### Tin-doped crystals: calculated change in volume per atom, distance to the site's neighbours and substitution energy

This table collects SevenNet-0+D3(BJ) results for the change in volume per atom, distance to the site's neighbours and substitution energy of 10 tin-doped crystals. I performed the calculations with SevenNet.

\begin{tabular}{lrrrrr}
\hline
crystal & crystal structure & defect & change in volume (\%) & mean distance to neighbours (Å) & substitution energy (eV) \\
\hline
Ga2TeSe & R3m & Sn-doped, cell of 28 atoms & 1.16 & 2.6984 & 0.3 \\
In3SbAs2 & I-4m2 & Sn-doped, cell of 30 atoms & -0.09 & 2.7516 & 0.3 \\
Al3In2Sb2As3 & R3m & Sn-doped, cell of 30 atoms & -0.23 & 2.7100 & 0.4 \\
Al2Ga3As5 & R3m & Sn-doped, cell of 30 atoms & 1.39 & 2.6322 & 0.9 \\
Al2AsP & R3m & Sn-doped, +1.2\% biaxial strain in the (0001) plane, cell of 28 atoms & 0.86 & 2.6046 & 1.6 \\
WS2 & P6\_3/mmc & Sn-doped, cell of 24 atoms & 0.30 & 2.7455 & 2.0 \\
MgAl2C2 & P-3m1 & Sn-doped, cell of 30 atoms & 2.56 & 2.1723 & 2.2 \\
MoSeS & C2/m & Sn-doped, cell of 24 atoms & 3.69 & 2.5783 & 2.9 \\
Al2SiO5 & Pnnm & Sn-doped, cell of 32 atoms & 4.78 & 2.0364 & 5.8 \\
MgO & rock salt & Sn-doped, cell of 32 atoms & 6.36 & 2.3119 & 6.3 \\
\hline
\end{tabular}

Sn-doped In3SbAs2 shows the largest distance to the site's neighbours in the table, 2.7516 Å, while Sn-doped Al2SiO5 shows the smallest, 2.0364 Å. I observe a tendency for the distance to the site's neighbours to decrease as the change in volume per atom increases, with some exceptions. An exception: Sn-doped Ga2TeSe has a larger change in volume per atom than Sn-doped Al2AsP (1.16 % against 0.86 %), yet its distance to the site's neighbours of 2.6984 Å is larger than the 2.6046 Å of Sn-doped Al2AsP. The mean distance to the site's neighbours is 2.6746 Å for the 4 crystals that contain arsenic and 2.4238 Å for those that do not.

All defects are neutral, and their energies refer to atoms exchanged with the pure elements.